The table lists the work function and density of states near the Fermi level of 10 films that contain nickel, calculated with LDA in CP2K 2026.2. All structures used here had first been relaxed with PBE.

| crystal | crystal structure | film | work function (eV) | DOS within 0.2 eV of the Fermi level (states/eV per atom) |
|---|---|---|---|---|
| Ni2SiGe(010) | Pmc2_1 | 17.2 Å | 4.465 | 0.441 |
| CoNiSiGe(100) | P2_1 | 13.7 Å | 4.705 | 0.455 |
| Al4Ni(10-11) | R-3m | 9.8 Å | 4.112 | 0.455 |
| NiSi2(110) | fluorite | 5.8 Å | 5.124 | 0.456 |
| Ga2Ni3Sb2(110) | C2/m | 7.3 Å | 4.621 | 0.510 |
| TiNiSi(100) | Pnma | 12.3 Å | 4.783 | 0.624 |
| Ni2B(101) | I4/mcm | 6.5 Å | 5.074 | 0.678 |
| Ni3Sn4(110) | C2/m | 3.9 Å | 4.590 | 0.790 |
| CoNiGe2(010) | Pmn2_1 | 10.7 Å | 4.663 | 0.844 |
| TiAl3Ni2(10-10) | P-3m1 | 4.8 Å | 4.532 | 0.898 |

The table shows no clear relation between work function and density of states near the Fermi level. No crystal here exceeds NiSi2(110) in work function, and none falls below Al4Ni(10-11).